**Ionisation energy and band gap for a set of films with (110) faces**

Listed below are 6 films with (110) faces with their ionisation energy and band gap. These are calculated values, obtained with RPBE in Quantum ESPRESSO. The structures were not relaxed in these calculations but had been relaxed with PBEsol before.

| crystal | crystal structure | film | ionisation energy (eV) | band gap (eV) |
|---|---|---|---|---|
| ZnS(110) | zinc blende | 17.1 Å | 5.961 | 2.518 |
| CdSe(110) | zinc blende | 17.2 Å | 5.563 | 1.169 |
| CdTe(110) | zinc blende | 20.6 Å | 5.133 | 1.213 |
| CsF(110) | rock salt | 17.1 Å | 5.033 | 4.165 |
| TiO2(110) | I4_1/amd | 12.0 Å | 6.647 | 2.337 |
| C(110) | diamond | 5.0 Å, H-capped | 3.438 | 2.245 |

As far as this table shows, the ionisation energy gives no clear indication of the band gap.